The table lists the bulk modulus, Young's modulus, volume per atom and formation energy of 15 crystals that contain oxygen, calculated with MACE-MPA-0 in MACE 0.3.16.

```
crystal	structure	bulk modulus (GPa)	Young's modulus (GPa)	volume per atom (Å³)	formation energy (eV/atom)
HfSiSn2O8	Pmmm	200.63	248.00	11.6	-2.385
Zr3GeO8	C2/m	182.44	221.28	12.4	-3.012
KSrZrNbO6	P4/nmm	153.38	201.85	14.1	-2.973
Be3CdO4	I-42m	163.92	200.89	9.0	-2.229
Sr2HfPbO6	C2/m	142.38	172.62	14.5	-2.710
Sc2GaInO6	P-6m2	162.34	167.02	12.4	-2.687
GeSnO4	I-4m2	148.06	162.82	12.6	-1.706
Sc3NO3	R-3m	155.42	157.39	12.6	-3.078
Ta3NbGa4O16	I-42m	172.26	153.31	12.6	-2.526
Y3AlO	Pm-3m	73.68	128.84	21.6	-1.427
ZnSnO3	Cm	97.96	90.96	13.1	-1.538
Zn3CdO4	P-43m	115.88	90.10	13.4	-1.441
HfTi2Pb3O9	Pmm2	70.16	58.09	13.9	-2.549
Bi2SeO2	I4/mmm	88.29	50.89	19.1	-1.103
CsTiSeO	Pmm2	32.88	21.50	28.4	-1.615
```

As a rule, where the Young's modulus is higher, the bulk modulus is higher too. One exception is KSrZrNbO6. Its Young's modulus is higher than that of Ta3NbGa4O16, 201.85 GPa against 153.31 GPa, but its bulk modulus is lower, 153.38 GPa against 172.26 GPa. Likewise, Sr2HfPbO6 combines a higher Young's modulus than Sc3NO3 (172.62 GPa against 157.39 GPa) with a lower bulk modulus (142.38 GPa against 155.42 GPa). The Young's modulus is highest for HfSiSn2O8 and lowest for CsTiSeO, at 248.00 GPa and 21.50 GPa.